Below you'll find 6 crystals that contain silver with their density of states near the Fermi level and Fermi velocity. These are calculated values. The method was PBEsol, run in Elk. Before these calculations, the structures were relaxed with LDA.

| crystal | structure | DOS within 0.2 eV of the Fermi level (states/eV per atom) | mean Fermi velocity (×10⁵ m/s) |
|---|---|---|---|
| ZnAg | CsCl type | 0.235 | 14.22 |
| Ag3Au | Cmmm | 0.276 | 12.02 |
| MgAg | CsCl type | 0.272 | 12.80 |
| CdAg | CsCl type | 0.244 | 14.73 |
| Ag3Hg | Cu3Au type | 0.252 | 13.26 |
| Li2AgBi | Heusler | 0.298 | 7.66 |

Fermi velocity and density of states near the Fermi level mostly move in opposite directions. Where the Fermi velocity is higher, the density of states near the Fermi level is usually lower. Against this, CdAg has a higher Fermi velocity than ZnAg (14.73 ×10⁵ m/s against 14.22 ×10⁵ m/s). Its density of states near the Fermi level, 0.244 states/eV per atom, is higher than that of ZnAg, 0.235 states/eV per atom.